The table lists the maximum gap near the Fermi level, change in volume per atom and distance to the site's neighbours of 10 point defects in crystals that contain silicon. All values were calculated with r2SCAN in the unnamed plane-wave code.

```
crystal	crystal structure	defect	max. gap near the Fermi level (eV)	change in volume (%)	mean distance to neighbours (Å)
MgCu2SiSe4	Pmn2_1	S-doped, cell of 32 atoms	1.39	-1.037	2.306
ZnCu2SiTe4	I-42m	Au-doped, cell of 32 atoms	0.41	0.222	2.711
Si3Ge	R3m	8.33% Ga, +1% biaxial strain in the (0001) plane	0.41	0.378	2.393
MgSiP2	I-42d	Ga-doped, cell of 64 atoms	1.57	0.392	2.348
Si3Ge5Sn2	C2	Al-doped, cell of 30 atoms	0.72	0.801	2.471
ZnAg2SiS4	Pc	Ge-doped, cell of 32 atoms	2.04	0.810	2.227
MgCdSi2As4	I-4	Te-doped, cell of 40 atoms	1.51	2.035	2.749
SiC	P6_3mc	2.78% As	2.36	2.093	2.199
SrCu2SiS4	I-42m	In-doped, cell of 32 atoms	1.42	2.157	2.417
MgSiO3	C2/c	12.5% Sb	2.63	4.261	1.980
```

The maximum gap near the Fermi level and the distance to the site's neighbours tend to move in opposite directions. A larger maximum gap near the Fermi level usually goes with a smaller distance to the site's neighbours. Te-doped MgCdSi2As4 and Si3Ge with 8.33% Ga go against this trend. Te-doped MgCdSi2As4 has the larger maximum gap near the Fermi level of the two, 1.51 eV against 0.41 eV. Yet its distance to the site's neighbours is larger: 2.749 Å against 2.393 Å.